**Crystals of three elements: minimum optical phonon frequency, density and volume per atom**

Listed here are 8 crystals of three elements together with their minimum optical phonon frequency, density and volume per atom. The values were computed with PET-OMAD-S in UPET.

| crystal | min. optical phonon at Γ (cm⁻¹) | density (g/cm³) | volume per atom (Å³) |
|---|---|---|---|
| TaGaO4 (I4_1/amd) | 113.30 | 7.9 | 11.02 |
| Cd4HgS5 (P6_3mc) | 13.97 | 5.4 | 24.86 |
| MgCdTe2 (P4/mmm) | 26.42 | 6.2 | 26.39 |
| Ti2P4S (P-6m2) | −224.88 | 2.9 | 20.91 |
| CdAg2Au (Heusler) | 98.20 | 12.5 | 17.38 |
| ScBN2 (Cm) | −387.06 | 3.1 | 11.24 |
| YGaGe (P-62m) | −56.55 | 6.3 | 20.19 |
| HfNi2Si2 (I4/mmm) | 141.92 | 8.8 | 13.26 |

The highest minimum optical phonon frequency in the table is that of HfNi2Si2, at 141.92 cm⁻¹, and the lowest is that of ScBN2, at −387.06 cm⁻¹. The data show that a higher density is usually found alongside a higher minimum optical phonon frequency. An exception is found in TaGaO4 and CdAg2Au: the minimum optical phonon frequency of TaGaO4 is higher (113.30 cm⁻¹ against 98.20 cm⁻¹), but its density of 7.9 g/cm³ is lower than the 12.5 g/cm³ of CdAg2Au. Any negative value among the phonon frequencies below stands for an imaginary frequency. It follows that the structure is not stable in this arrangement.